Calculated density of states near the Fermi level and change in volume per atom of point defects in crystals that contain tellurium

The 16 point defects in crystals that contain tellurium below are listed with their density of states near the Fermi level and change in volume per atom, computed by r2SCAN+rVV10 in VASP 6.6.1.

| crystal | crystal structure | defect | DOS within 0.4 eV of the Fermi level (states/eV per atom) | change in volume (%) |
|---|---|---|---|---|
| Sb2Te3 | Immm | 8.33% Bi | 0.56 | 0.21 |
| TiMo3Te6Se2 | P3m1 | 16.7% Sb | 0.29 | 2.27 |
| NbMoTe2Se2 | P-6m2 | Sb-doped, cell of 24 atoms | 0.42 | 3.54 |
| PtTeS | P3m1 | 25% Sb | 0.25 | 5.60 |
| GaGe2BiTe5 | P3m1 | 20% Br | 0.27 | 2.18 |
| Sc2GeTe4 | R3m | 25% P | 0.24 | -9.39 |
| IrTe2 | C2/m | 25% Al, +0.75% biaxial strain in the (11-20) plane | 0.48 | 1.78 |
| SiTe2 | CdI2 type | 5.56% Au | 0.35 | 0.04 |
| TiMoTe2S2 | P-6m2 | Sc-doped, cell of 24 atoms | 0.62 | 2.28 |
| TiMoTe2Se2 | P3m1 | 12.5% I | 0.51 | -0.37 |
| TiTe2 | CdI2 type | 25% Bi, −1.6% biaxial strain in the (0001) plane | 0.48 | 0.63 |
| Hf2TeSe2S | P3m1 | Sb-doped, cell of 24 atoms | 0.37 | -1.21 |
| ScGe2BiTe5 | R3m | 12.5% Al | 0.32 | -0.98 |
| ScGeSbTe4 | R3m | Hg-doped, cell of 28 atoms | 0.13 | -0.31 |
| AlAgSb2Te5 | P3m1 | Zn-doped, cell of 36 atoms | 0.21 | 0.08 |
| HfTe2 | CdI2 type | 25% Ta, −2.4% biaxial strain in the (0001) plane | 0.34 | -0.54 |

PtTeS with 25% Sb has the largest change in volume per atom in the table, 5.60 %. The smallest is that of Sc2GeTe4 with 25% P, -9.39 %. Sorting by density of states near the Fermi level does not bring the values of change in volume per atom into any recognizable order. Crystals that contain scandium (3 in the table) average -3.56 % in change in volume per atom, against 1.27 % for the others.